## Point defects in crystals that contain iodine: distance to the site's neighbours and maximum atomic spin moment

The table lists distance to the site's neighbours and maximum atomic spin moment for 16 point defects in crystals that contain iodine. All values were calculated with PBEsol in VASP.

```
crystal     crystal structure                                              defect  mean distance to neighbours (Å)  max. spin moment of an atom (μB)
Mg2AlIN2                I-4m2                          Co-doped, cell of 30 atoms                           2.0311                               2.3
KI                       Immm  6.25% Te, −2.25% biaxial strain in the (110) plane                           3.5102                               0.4
GaCuI4                    I-4                          Ni-doped, cell of 30 atoms                           2.5219                               0.8
NaCa2TlI6                Amm2                          Te-doped, cell of 30 atoms                           3.1820                               0.4
CdI2                        –                                     14.3% Al, sheet                           2.9619                               0.2
CsRbAg4I6                Amm2                                            16.7% Te                           2.6514                               0.3
SrLi4Se2I2             P4/mmm                          Te-doped, cell of 36 atoms                           3.2775                               0.3
CaH12I2O6                P321                           S-doped, cell of 42 atoms                           2.3467                               0.4
Cr5P4I4                  P3m1                          Te-doped, cell of 26 atoms                           2.6775                               2.7
CsI3                     Pnma                          Se-doped, cell of 32 atoms                           2.7577                               0.2
RbPb2I5                I4/mcm                                              10% Se                           3.0784                               0.4
FeNiI4                      –                                     6.25% Te, sheet                           2.5418                               3.2
Sb2S2IBr                    –                                       25% Se, sheet                           2.7088                               0.2
NaI                 rock salt                          Se-doped, cell of 32 atoms                           3.0539                               0.4
LiIO3                    P6_3                           W-doped, cell of 30 atoms                           1.8072                               0.2
Ca2AsI                   P3m1                                            11.1% Sn                           3.0651                               0.3
```

Sorting by distance to the site's neighbours gives no clear order in maximum atomic spin moment. The two look unrelated in this set.